For 15 point defects in crystals that contain tin, the change in volume per atom and distance to the site's neighbours were calculated with PBEsol, using VASP, and are summarised in the table.

| crystal | crystal structure | defect | change in volume (%) | mean distance to neighbours (Å) |
|---|---|---|---|---|
| SiGe2Sn | R3m | 25% C | -13.42 | 2.2297 |
| GeSnSeS | R3m | 25% P | -3.88 | 2.7388 |
| CuAg5Sn2 | Pmm2 | 25% Ge | -1.87 | 2.8781 |
| Si5SnC6 | P3m1 | 16.7% N | -1.01 | 1.8896 |
| SnPb | R-3m | In-doped, cell of 32 atoms | -0.67 | 3.3744 |
| Cu2ZnSnS4 | I-4 | Co-doped, cell of 32 atoms | -0.14 | 2.2048 |
| Si5Sn | P3m1 | 5% Ga | 0.20 | 2.4053 |
| Ba2ZrSnO6 | P4/mmm | Nb-doped, cell of 40 atoms | 0.24 | 2.0041 |
| SiSn | P3m1 | 8.33% Al | 0.73 | 2.6314 |
| SnP | rock salt | Bi-doped, cell of 32 atoms | 0.90 | 2.8232 |
| Si5Ge2SnC2 | R3m | 16.7% B | 1.20 | 2.1316 |
| CdSnO3 | C2/m | 16.7% Sb | 1.53 | 2.0496 |
| Ni3Cu3Sn2 | P-6m2 | 11.1% Ag | 1.86 | 2.7011 |
| Cu2ZnSnSe4 | I-42m | Te-doped, cell of 32 atoms | 2.10 | 2.8594 |
| CdCu2SnTe4 | I-42m | Mg-doped, cell of 32 atoms | 2.57 | 2.7768 |

A clear connection between the change in volume per atom and the distance to the site's neighbours is not apparent in these data. The change in volume per atom is largest for Mg-doped CdCu2SnTe4, with 2.57 %, and smallest for SiGe2Sn with 25% C, with -13.42 %.